# Mean nearest-neighbour distance, electron affinity, minimum direct gap and surface energy across films that contain iodine

Below are calculated mean nearest-neighbour distance, electron affinity, minimum direct gap and surface energy for 9 films that contain iodine. Method: PBEsol, program: GPAW 26.7.0.

```
crystal,crystal structure,film,mean nearest-neighbour distance (Å),electron affinity (eV),minimum direct gap (eV),surface energy (J/m²)
CsI3(010),Pnma,10.2 Å,3.129,3.8,1.841,0.064
CsI(001),rock salt,15.3 Å,3.790,1.6,3.926,0.076
LiI(001),rock salt,11.8 Å,2.849,1.8,4.313,0.117
Cs3I2Br(100),Cmmm,12.6 Å,3.752,1.4,3.379,0.127
RbI(110),CsCl type,9.2 Å,3.735,1.8,3.126,0.140
Tl3IBr2(11-20),P-6m2,6.8 Å,3.121,3.2,2.119,0.152
CuI(10-10),wurtzite,3.6 Å,2.503,2.8,1.809,0.152
KNaI2(11-20),R-3m,9.4 Å,3.181,2.1,3.448,0.189
Zn2AsI(11-20),P3m1,8.3 Å,2.443,3.6,1.579,0.260
```

There is a rough inverse trend. A larger minimum direct gap usually comes with a smaller electron affinity. Compare LiI(001) and Cs3I2Br(100): LiI(001) has a minimum direct gap of 4.313 eV and Cs3I2Br(100) one of 3.379 eV, so LiI(001) has the larger minimum direct gap. Its electron affinity is larger, though: 1.8 eV for LiI(001), 1.4 eV for Cs3I2Br(100). Of all the crystals here, Zn2AsI(11-20) has the smallest minimum direct gap, 1.579 eV, and LiI(001) the largest, 4.313 eV.